Each row is one of 10 crystals with the half-Heusler structure, and the columns give its volume per atom, minimum optical phonon frequency, density and maximum zone-centre phonon frequency without LO shift as calculated with PBEsol using ABINIT 10.8.3.

```
crystal,volume per atom (Å³),min. optical phonon at Γ (cm⁻¹),density (g/cm³),"max. phonon at Γ, no LO shift (cm⁻¹)"
TiCoAs,14.151,258,7.11,292.54
ZrCoAs,16.006,223,7.78,258.50
LiAgS,17.143,151,4.74,263.78
HfPtGe,18.969,174,13.02,185.28
LiAgSe,19.074,125,5.62,236.72
MgCuSb,19.511,166,5.95,219.65
MgCuBi,21.226,142,7.74,195.36
LiTlGe,22.170,145,7.09,221.59
CsRbO,27.084,100,4.79,150.43
BaIBr,41.406,79,4.60,95.04
```

In most cases a crystal with a larger volume per atom than another has a lower minimum optical phonon frequency. An exception is LiTlGe: its volume per atom is larger than that of LiAgSe (22.170 Å³ against 19.074 Å³), yet its minimum optical phonon frequency is higher (145 cm⁻¹ against 125 cm⁻¹). The volume per atom ranges from 14.151 Å³ for TiCoAs up to 41.406 Å³ for BaIBr.